The table below lists the volume per atom and formation energy of 14 crystals of space group Pnma, calculated with PBE+U in VASP. The mean atomic mass follows from the formula of each crystal, so it is not a calculated result.

| crystal | volume per atom (Å³) | mean atomic mass (u) | formation energy (eV/atom) |
|---|---|---|---|
| EuTb2Pd3 | 23.85 | 131.51 | -0.79 |
| Gd3NiSn2 | 26.43 | 127.98 | -0.65 |
| EuInPd | 24.94 | 124.40 | -0.68 |
| Eu2YMn | 33.05 | 111.94 | 0.29 |
| EuNiSb | 22.41 | 110.80 | -0.63 |
| EuDyOsB2 | 19.39 | 105.26 | -0.10 |
| GdLuO3 | 13.90 | 76.04 | -3.95 |
| EuZnS2 | 22.85 | 70.37 | -1.64 |
| RbMnAsO4 | 20.26 | 39.90 | -2.01 |
| SrVGeO4 | 14.94 | 39.31 | -2.56 |
| YCoO3 | 10.47 | 39.17 | -2.65 |
| MnSeO4 | 14.25 | 32.98 | -1.52 |
| YNiBO4 | 11.60 | 31.77 | -2.81 |
| NaMnCrO4 | 10.29 | 27.70 | -2.09 |

The volume per atom ranges from 10.29 Å³ for NaMnCrO4 to 33.05 Å³ for Eu2YMn. Crystals with a larger volume per atom tend to have a higher mean atomic mass as well.

Eu2YMn and EuTb2Pd3 go against this tendency. The volume per atom is 33.05 Å³ for Eu2YMn and 23.85 Å³ for EuTb2Pd3, so it is larger for Eu2YMn, but the mean atomic mass of Eu2YMn is lower: 111.94 u compared with 131.51 u. If you split the table into the 7 crystals that contain oxygen and the rest, the mean volume per atom is 13.67 Å³ for the first group and 24.70 Å³ for the second.